The table lists the gap between filled and empty levels and maximum atomic spin moment of 8 point defects in crystals that contain phosphorus, calculated with PBEsol+D3(BJ) in GPAW. The crystal structures were relaxed beforehand with r2SCAN.

| crystal | crystal structure | defect | gap between filled and empty levels (eV) | max. spin moment of an atom (μB) |
|---|---|---|---|---|
| Li14P2N6O3 | P-3 | N vacancy, cell of 24 atoms | 0.20 | 0.05 |
| GaP | zinc blende | Se-doped, cell of 32 atoms | 0.17 | 0.17 |
| BPS4 | I-4 | Ge-doped, cell of 30 atoms | 0.10 | 0.14 |
| Al2BP3 | P3m1 | B vacancy, cell of 23 atoms | 0.08 | 0.17 |
| Al2PN | R3m | P-on-Al antisite (4-fold site), cell of 28 atoms | 0.00 | 0.00 |
| Ga5In2P7 | Imm2 | In vacancy, cell of 27 atoms | 0.00 | 0.20 |
| CsSbP2O8 | P-3 | 12.5% N | 0.00 | 0.29 |
| BP | zinc blende | B-on-P antisite, cell of 54 atoms | 0.00 | 0.00 |

Here gap between filled and empty levels and maximum atomic spin moment vary without a clear connection.